### Gap between filled and empty levels and maximum atomic spin moment across point defects in crystals that contain lead

The table below lists the gap between filled and empty levels and maximum atomic spin moment of 9 point defects in crystals that contain lead. All values were calculated with HSE06 in VASP. The structures were not relaxed at the level used here. They were relaxed beforehand with PBEsol.

| crystal | crystal structure | defect | gap between filled and empty levels (eV) | max. spin moment of an atom (μB) |
|---|---|---|---|---|
| Pb4SeS3 | R-3m | Se vacancy, cell of 31 atoms | 0.2 | 0.001 |
| PbCl2 | – | 12.5% Te, sheet | 0.6 | 0.414 |
| PbTiO3 | P4mm | 12.5% Ga | 1.6 | 0.421 |
| Cs2PbO3 | Cmcm | 16.7% N | 2.0 | 0.616 |
| Si3PbO8 | C2 | F interstitial, cell of 25 atoms | 2.7 | 0.583 |
| PbF2 | R-3m | 25% Bi, −3% biaxial strain in the (111) plane | 0.8 | 0.583 |
| PbSe | rock salt | Pb interstitial, cell of 33 atoms | 0.0 | 0.183 |
| PbI2 | – | Tl-doped, sheet, cell of 36 atoms | 0.6 | 0.264 |
| SnPbF4 | C222_1 | Al-doped, cell of 24 atoms | 0.6 | 0.161 |

A larger maximum atomic spin moment usually goes together with a larger gap between filled and empty levels in this table. The tendency does not hold for Cs2PbO3 with 16.7% N and the F interstitial in Si3PbO8. Of the two, Cs2PbO3 with 16.7% N has the larger maximum atomic spin moment, at 0.616 μB compared with 0.583 μB. Its gap between filled and empty levels, however, is smaller: 2.0 eV compared with 2.7 eV. The maximum atomic spin moment ranges from 0.001 μB for the Se vacancy in Pb4SeS3 to 0.616 μB for Cs2PbO3 with 16.7% N.